This table holds calculated distance to the site's neighbours, change in volume per atom and substitution energy for 14 chlorine-doped crystals. The calculations used SevenNet-l3i5 as implemented in SevenNet.

```
crystal	crystal structure	defect	mean distance to neighbours (Å)	change in volume (%)	substitution energy (eV)
Ti3O	P-31c	Cl-doped, cell of 48 atoms	2.322	1.2	4.33
ZnCuO2	P3m1	Cl-doped, cell of 36 atoms	2.432	3.5	0.61
Ca3PbF8	Cmmm	Cl-doped, cell of 24 atoms	2.903	6.1	3.06
LuGaIn2O6	R3	Cl-doped, cell of 40 atoms	2.499	2.9	2.75
Pb4Se3S	P4/mmm	Cl-doped, cell of 32 atoms	3.201	0.7	-0.65
SiSn3O8	Cmmm	Cl-doped, cell of 24 atoms	2.416	9.3	3.15
ZrHf3O8	P2/m	Cl-doped, cell of 24 atoms	2.547	4.4	3.91
Al6C3N2	R-3m	Cl-doped, cell of 33 atoms	2.446	4.7	1.92
LiGaS2	P-3m1	Cl-doped, cell of 36 atoms	2.707	1.4	-0.91
Ba2LaNbO6	C2/m	Cl-doped, cell of 30 atoms	2.603	3.5	2.30
MgO	rock salt	Cl-doped, cell of 32 atoms	2.341	5.6	5.60
SrTiO3	cubic perovskite	Cl-doped, cell of 40 atoms	2.270	3.1	3.56
CdHgTeSe	R3m	Cl-doped, cell of 28 atoms	3.057	1.4	-0.39
Mg4ZnO5	R-3m	Cl-doped, cell of 40 atoms	2.372	4.0	4.66
```

In most cases, the substitution energy is lower where the distance to the site's neighbours is larger. Compare Cl-doped Ca3PbF8 and Cl-doped ZnCuO2: distance to the site's neighbours 2.903 Å against 2.432 Å, substitution energy 3.06 eV against 0.61 eV. Despite the larger distance to the site's neighbours, Cl-doped Ca3PbF8 has the higher substitution energy. Likewise, Cl-doped Mg4ZnO5 has a larger distance to the site's neighbours than Cl-doped SrTiO3 (2.372 Å, 2.270 Å), and still its substitution energy of 4.66 eV is higher than the 3.56 eV found for Cl-doped SrTiO3. The largest distance to the site's neighbours belongs to Cl-doped Pb4Se3S, at 3.201 Å. The smallest distance to the site's neighbours belongs to Cl-doped SrTiO3, at 2.270 Å. Mean distance to the site's neighbours: 2.422 Å for the 9 crystals that contain oxygen, 2.863 Å for the rest. All defects are taken as neutral, with energies for atoms exchanged with the pure elements.